### Calculated minimum direct gap, volume per atom and effective electron mass for crystals of space group P2_1/m that contain oxygen

Listed here are the minimum direct gap, volume per atom and effective electron mass of 15 crystals of space group P2_1/m that contain oxygen. All values were obtained from r2SCAN calculations run in VASP 6.6.1.

| crystal | minimum direct gap (eV) | volume per atom (Å³) | electron mass (mₑ) |
|---|---|---|---|
| PbTeO3 | 2.8 | 17.7 | 1.518 |
| CdSnO2 | 1.3 | 17.2 | 0.421 |
| MgSnO2 | 2.7 | 16.0 | 0.626 |
| PbSO3 | 3.8 | 14.7 | 0.692 |
| SrSO3 | 5.0 | 14.1 | 1.018 |
| Y2O3 | 3.3 | 13.7 | 0.973 |
| LaHO2 | 4.6 | 13.4 | 0.559 |
| Na2ScPCO7 | 5.0 | 13.0 | 4.437 |
| LuYO3 | 5.1 | 12.9 | 0.873 |
| Ag2CO3 | 1.5 | 12.5 | 0.723 |
| LuTa3O9 | 4.0 | 12.2 | 1.023 |
| LuScO3 | 4.6 | 12.0 | 1.226 |
| MgZnCdO3 | 1.7 | 10.8 | 0.232 |
| MgMnO2 | 2.4 | 10.0 | 0.358 |
| Na2H3CO4F | 6.0 | 9.6 | 0.582 |

The largest volume per atom in the table is found for PbTeO3 (17.7 Å³), and the smallest volume per atom for Na2H3CO4F (9.6 Å³). The values of volume per atom show no clear dependence on effective electron mass here.

Whether each of these crystals can be made is not settled by calculations like these, and some exist only on paper.